Below are the volume per atom and density of 17 crystals that contain nitrogen. All values come from SevenNet-l3i5 calculations run in SevenNet.

| crystal | structure | volume per atom (Å³) | density (g/cm³) |
|---|---|---|---|
| CrN | WC type | 8.091 | 6.77 |
| Ti3CrN4 | Pm-3m | 9.473 | 5.51 |
| HfTiV2N4 | P2/m | 9.693 | 8.23 |
| NbVN2 | P-6m2 | 9.983 | 7.15 |
| ZrTi5N6 | C2/m | 10.044 | 5.71 |
| Ta2W3C2N3 | Pm | 10.672 | 15.24 |
| AlGa2N3 | Cm | 11.359 | 5.08 |
| Al5InN6 | P3m1 | 11.455 | 4.03 |
| Zr4Ta3VC4N4 | P3m1 | 12.033 | 9.17 |
| Zn3WN4 | Pmn2_1 | 12.634 | 7.16 |
| Ge3N4 | P6_3/m | 12.694 | 5.12 |
| TiNbN2 | P3m1 | 12.876 | 5.44 |
| Sc2BiN3 | Immm | 13.217 | 7.14 |
| SiGe2Sn3N8 | C2 | 13.246 | 5.74 |
| Sr2ZrHfN4 | C2/m | 14.636 | 7.10 |
| BiSbN2Cl2 | Cmmm | 19.494 | 6.10 |
| Bi2I2NCl | P-4m2 | 28.886 | 6.91 |

The volume per atom is largest for Bi2I2NCl (28.886 Å³) and smallest for CrN (8.091 Å³). Within this table, the volume per atom does not follow the density in any clear way. Density is the mean atomic mass divided by the volume per atom. With mass in u and volume in Å³, multiplying by 1.6605 gives g/cm³. The mean volume per atom is 20.532 Å³ for the 3 crystals that contain bismuth and 11.349 Å³ for the others.

Calculations of this kind do not show whether all of these crystals can be made. Some exist only on paper.